This entry covers 12 films with (100) faces. Their density of states near the Fermi level and work function were calculated with rev-vdW-DF2, using VASP 6.6.1. The crystal structures had been relaxed with r2SCAN before these calculations.

\begin{tabular}{lrrrr}
\hline
crystal & crystal structure & film & DOS within 0.2 eV of the Fermi level (states/eV per atom) & work function (eV) \\
\hline
TiWSi2(100) & Pmn2\_1 & 7.9 Å & 0.760 & 4.57 \\
ThSb2(100) & P4/nmm & 8.7 Å & 0.700 & 4.97 \\
NbAl3(100) & I4/mmm & 7.6 Å & 0.622 & 4.53 \\
Al4CoNiRu2(100) & I4/mmm & 10.4 Å & 0.640 & 5.01 \\
InBiS2(100) & P2\_1/m & 12.5 Å & 0.139 & 4.72 \\
NiGe(100) & Pnma & 10.6 Å & 0.454 & 4.84 \\
TiNbSi2Ge2(100) & C2 & 8.5 Å & 0.539 & 4.46 \\
VNi2(100) & Immm & 3.7 Å & 1.542 & 4.75 \\
RuWO4(100) & Cmmm & 13.5 Å & 0.604 & 5.93 \\
YRu2Si2(100) & I4/mmm & 4.1 Å & 0.981 & 4.56 \\
Pt2SiGe(100) & Pmma & 4.9 Å & 0.170 & 5.14 \\
TaW2Mo2(100) & C2/m & 19.4 Å & 0.626 & 4.61 \\
\hline
\end{tabular}

The work function and the density of states near the Fermi level show no clear relation in this table. VNi2(100) has the highest density of states near the Fermi level in the table, at 1.542 states/eV per atom. InBiS2(100) has the lowest, at 0.139 states/eV per atom. The 3 crystals that contain germanium have a mean density of states near the Fermi level of 0.388 states/eV per atom. The others have a mean of 0.735 states/eV per atom. InBiS2(100) and VNi2(100) have nearly the same work function, at 4.72 eV and 4.75 eV. Their density of states near the Fermi level differs clearly, at 0.139 states/eV per atom and 1.542 states/eV per atom.